**Data set: band gaps of crystals that contain oxygen**

We calculate the band gaps of 14 crystals that contain oxygen with rev-vdW-DF2, running VASP 6.6.1, and collect the results in this table. Before these calculations, we relax all crystal structures with PBEsol. We derive the mean atomic mass from the chemical formula, not from the calculations.

| crystal | structure | band gap (eV) | mean atomic mass (u) |
|---|---|---|---|
| HfO2 | Pca2_1 | 4.37 | 70 |
| WPbO4 | I4_1/a | 3.16 | 76 |
| LiFePO4 | Pnma | 0.19 | 23 |
| ZnSiO3 | R-3 | 3.95 | 28 |
| MgZn6O7 | R3m | 0.91 | 38 |
| Zn3SnO4 | P4/mmm | 0.00 | 47 |
| ZnCdO2 | P3m1 | 0.00 | 52 |
| Ga2O3 | R-3c | 2.75 | 37 |
| InAuO | P-42m | 0.00 | 109 |
| Zn6CdO7 | R3m | 0.20 | 44 |
| BaVSO2 | Pmm2 | 0.00 | 50 |
| ScGaBi2O6 | R-3 | 2.68 | 63 |
| ZrO2 | Pca2_1 | 3.91 | 41 |
| BaSrRu2O6 | Imm2 | 0.00 | 52 |

The mean atomic mass and the band gap show no clear relation in this table.